## Minimum direct gaps of crystals of three elements

Collected here are 14 crystals of three elements together with their minimum direct gaps, as calculated in FLEUR with PBE. All structures had been relaxed with r2SCAN before the properties were calculated with a different method. The mean atomic mass in the table is not a result of the calculations but follows directly from the formula.

| crystal | minimum direct gap (eV) | mean atomic mass (u) |
|---|---|---|
| Pb5Se3S2 (C2/m) | 0.396 | 133.7 |
| CsSnI3 (cubic perovskite) | 0.380 | 126.5 |
| CsNiI3 (P6_3/mmc) | 0.789 | 114.5 |
| Rb4TeS (R-3m) | 1.888 | 83.6 |
| CdSnO2 (P2_1/m) | 1.099 | 65.8 |
| BaClF (P4/nmm) | 5.432 | 63.9 |
| ZrSeO (half-Heusler) | 1.332 | 62.1 |
| GaAlAs2 (Pmn2_1) | 1.190 | 61.6 |
| Ce3HfO8 (P4/mmm) | 1.957 | 60.6 |
| Cs3NaH4 (Pmmm) | 1.682 | 53.2 |
| ZnGa2S4 (I-4) | 2.415 | 47.6 |
| LiAgCl2 (R-3m) | 2.950 | 46.4 |
| Y3NbO7 (Cmmm) | 2.840 | 42.9 |
| ZnAl2S4 (I-4) | 3.267 | 35.4 |

At 5.432 eV, the minimum direct gap of BaClF is the largest in the table. At the other end stands CsSnI3, whose minimum direct gap of 0.380 eV is the smallest. The mean atomic mass and the minimum direct gap largely run against each other: a higher mean atomic mass usually comes with a smaller minimum direct gap. BaClF and Cs3NaH4 provide a counterexample. The mean atomic mass of BaClF is higher (63.9 u against 53.2 u), but the minimum direct gap of BaClF is larger (5.432 eV against 1.682 eV). Averaged over the 3 crystals that contain caesium, the minimum direct gap comes to 0.950 eV. For the remaining crystals the mean is 2.251 eV.